# Table of mean nearest-neighbour distance, lattice parameter c, density and minimum direct gap: crystals of space group Imm2

For 6 crystals of space group Imm2, the mean nearest-neighbour distance, lattice parameter c, density and minimum direct gap given here were computed at the LDA level using ABINIT.

| crystal | mean nearest-neighbour distance (Å) | c (Å) | density (g/cm³) | minimum direct gap (eV) |
|---|---|---|---|---|
| SrCaSn2O6 | 2.1050 | 5.634 | 6.12 | 2.5 |
| SiC | 1.7291 | 5.160 | 3.02 | 1.6 |
| SrCaZr2O6 | 2.1249 | 5.682 | 5.22 | 3.7 |
| SrCaTi2O6 | 2.0069 | 5.419 | 4.79 | 2.4 |
| SrCaHf2O6 | 2.1037 | 5.633 | 7.67 | 4.1 |
| Al4GaAs5 | 2.4325 | 5.615 | 4.13 | 1.4 |

Crystals with a larger lattice parameter c tend to have a larger mean nearest-neighbour distance as well, although the trend is not without exceptions. SrCaSn2O6 and Al4GaAs5 run counter to this tendency. SrCaSn2O6 has the larger lattice parameter c of the two, 5.634 Å against 5.615 Å, but a smaller mean nearest-neighbour distance, 2.1050 Å against 2.4325 Å. Replacing one element by the next one down its group does not change the mean nearest-neighbour distance in a single direction: SrCaTi2O6 2.0069 Å, SrCaZr2O6 2.1249 Å, SrCaHf2O6 2.1037 Å.